### Ionisation energy, band gap and electron affinity, films with (001) faces

For 7 films with (001) faces, ionisation energy, band gap and electron affinity as calculated with PBEsol using VASP.

| crystal | crystal structure | film | ionisation energy (eV) | band gap (eV) | electron affinity (eV) |
|---|---|---|---|---|---|
| In3Tl2I5(001) | – | 12 Å, Tl at the surface | 5.02 | 1.491 | 3.5 |
| TlHgSe(001) | – | 7 Å, Tl at the surface | 4.29 | 0.411 | 3.9 |
| Si(001) | Cmcm | 19.0 Å, H-capped | 4.35 | 0.429 | 3.9 |
| InSb(001) | Pa-3 | 4.0 Å | 5.13 | 1.343 | 3.8 |
| Ge(001) | P4_32_12 | 7.0 Å, H-capped | 5.16 | 1.483 | 3.7 |
| NaCl(001) | – | 14 Å, Na at the surface | 6.69 | 5.008 | 1.7 |
| HfTiO4(001) | P-42_1m | 6.2 Å | 7.31 | 3.337 | 4.0 |

The highest ionisation energy belongs to HfTiO4(001) at 7.31 eV, the lowest ionisation energy to TlHgSe(001) at 4.29 eV. Where band gap is larger, ionisation energy is mostly higher as well. Against the trend, In3Tl2I5(001) has a larger band gap than InSb(001), 1.491 eV against 1.343 eV, while its ionisation energy of 5.02 eV is lower than the 5.13 eV of InSb(001).